**How films that contain scandium compare in electron affinity, ionisation energy and minimum direct gap**

For 13 films that contain scandium, the electron affinity, ionisation energy and minimum direct gap were calculated with PBE in Quantum ESPRESSO 7.5, and the table gathers the results.

```
crystal            crystal structure                     film  electron affinity (eV)  ionisation energy (eV)  minimum direct gap (eV)
Y2ScNbO7(010)                     Cm                    4.8 Å                     1.8                   4.981                    3.189
LaLu2ScO6(11-20)                   –   8 Å, Sc at the surface                     2.2                   4.918                    2.854
Sc3AlInN5(010)                  Imm2                    6.8 Å                     2.8                   4.015                    1.238
Y2ScInN4(11-20)                 R-3m                    8.5 Å                     2.9                   3.400                    0.539
ScAlInN3(001)                      –  13 Å, In at the surface                     2.9                   3.300                    0.519
Sc4InN5(100)                    I4/m                    3.6 Å                     3.0                   3.900                    0.911
ScAl3O6(10-10)                 P-3m1                    5.4 Å                     3.4                   6.437                    3.075
Sc5InN6(010)                    Cmmm                   13.7 Å                     3.5                   3.923                    0.400
YSc3Al2In3N9(010)                  –   7 Å, Al at the surface                     3.9                   4.683                    0.980
ScInCu2O4(11-20)               P-3m1                    6.6 Å                     4.0                   4.594                    0.589
ScInCdO4(11-20)                  R3m                    8.7 Å                     4.0                   5.481                    1.470
KScBr4(010)                     Cmmm                   15.9 Å                     4.4                   6.665                    2.267
Sc2Se3(010)                     Pnma                    5.7 Å                     4.6                   5.899                    1.344
```

The largest minimum direct gap in the table belongs to Y2ScNbO7(010), at 3.189 eV, and the smallest minimum direct gap to Sc5InN6(010), at 0.400 eV. Crystals with a larger minimum direct gap tend to have a higher ionisation energy as well.

Y2ScNbO7(010) and KScBr4(010) do not fit the pattern. The minimum direct gap of Y2ScNbO7(010), 3.189 eV, is larger than that of KScBr4(010), 2.267 eV, but its ionisation energy is lower: 4.981 eV versus 6.665 eV. Splitting the table helps: the 8 entries that contain indium average 0.831 eV in minimum direct gap, the remaining ones 2.546 eV.